For 14 crystals of three elements, the volume per atom and density were calculated with PBE using GPAW and are given below. The mean atomic mass is not a calculated result but follows from the chemical formula.

| crystal | structure | mean atomic mass (u) | volume per atom (Å³) | density (g/cm³) |
|---|---|---|---|---|
| Li4NbO4 | I4/m | 20.52 | 11.08 | 3.1 |
| Ta3Cr3C4 | P3m1 | 74.69 | 11.27 | 11.0 |
| YAgO3 | P6_3cm | 48.95 | 13.99 | 5.8 |
| In2SbAs | R3m | 106.58 | 32.71 | 5.4 |
| KNa2Se3 | Amm2 | 53.67 | 29.72 | 3.0 |
| TaIrSi2 | Pmn2_1 | 107.33 | 14.55 | 12.3 |
| LaLuO3 | P3m1 | 72.38 | 14.93 | 8.0 |
| CoAgAs4 | R-3m | 77.75 | 18.63 | 6.9 |
| Nb5MoN6 | Cmmm | 53.71 | 10.63 | 8.4 |
| ZrTiIr4 | F-43m | 151.33 | 16.50 | 15.2 |
| Ga2InAs3 | Imm2 | 79.84 | 25.70 | 5.2 |
| GaInTe2 | I222 | 109.94 | 30.92 | 5.9 |
| K4BeP2 | R-3m | 32.48 | 32.63 | 1.7 |
| PtWGe | I4mm | 150.52 | 16.08 | 15.5 |

In most cases, the mean atomic mass is higher where the density is higher. Compared with In2SbAs, Nb5MoN6 has a higher density, 8.4 g/cm³ against 5.4 g/cm³, and nevertheless a lower mean atomic mass, 53.71 u against 106.58 u. Although the atoms of In2SbAs are heavier than those of Nb5MoN6, each takes up more volume (32.71 Å³ against 10.63 Å³), and this accounts for the lower density of In2SbAs. The comparison of Ta3Cr3C4 with GaInTe2 shows the same kind of deviation, as Ta3Cr3C4 has a higher density, 11.0 g/cm³ compared with 5.9 g/cm³, and nevertheless a lower mean atomic mass, 74.69 u compared with 109.94 u. Heavier atoms would raise the density of GaInTe2, but they occupy 30.92 Å³ each, compared with 11.27 Å³ in Ta3Cr3C4. The larger volume per atom makes GaInTe2 the less dense of the two. At the extremes of density lie PtWGe, with 15.5 g/cm³, and K4BeP2, with 1.7 g/cm³.

Compared with measurement, PBE generally yields slightly expanded volumes and thus slightly underestimated densities.